**Band gaps computed for crystals that contain silicon**

For 14 crystals that contain silicon, band gaps were calculated with G0W0@PBE using VASP and are tabulated below. The crystal structures had been relaxed with PBE before these calculations. The formula alone gives the mean atomic mass. It is not a calculated result.

| crystal | structure | band gap (eV) | mean atomic mass (u) |
|---|---|---|---|
| SiO2 | I4_1/amd | 8.651 | 20.0 |
| Mg2SiO4 | I4/mmm | 5.801 | 20.1 |
| MoSiH2O6 | R-3 | 2.236 | 22.2 |
| TiSiO4 | I4_1md | 3.283 | 23.3 |
| TiSiO4 | P-42_1m | 3.372 | 23.3 |
| MgSc2SiO6 | P-6m2 | 3.734 | 23.8 |
| Si5Ge | Pmma | 1.027 | 35.5 |
| Si3Ge | P3m1 | 0.879 | 39.2 |
| Si7Sn | I-42m | 0.923 | 39.4 |
| Si6GeSn | R3m | 0.584 | 45.0 |
| SiGe | Pmm2 | 0.990 | 50.4 |
| Si5Sn3 | Pm | 0.601 | 62.1 |
| Hf2Ni2SiGe | P-4m2 | 1.159 | 95.8 |
| ZrPtSi | half-Heusler | 1.636 | 104.8 |

The band gap ranges from 0.584 eV for Si6GeSn to 8.651 eV for SiO2. As the band gap rises, the mean atomic mass mostly falls. ZrPtSi is an exception: its band gap is larger than that of Si3Ge (1.636 eV against 0.879 eV), yet its mean atomic mass is higher (104.8 u against 39.2 u). The tendency fails for MgSc2SiO6 and MoSiH2O6 too: although the band gap of MgSc2SiO6 (3.734 eV) is larger than that of MoSiH2O6 (2.236 eV), its mean atomic mass (23.8 u) is higher than that of MoSiH2O6 (22.2 u). The mean band gap is 4.513 eV among the 6 crystals that contain oxygen and 0.975 eV among the others.

The calculations leave open whether every crystal here can be made. Some exist only on paper.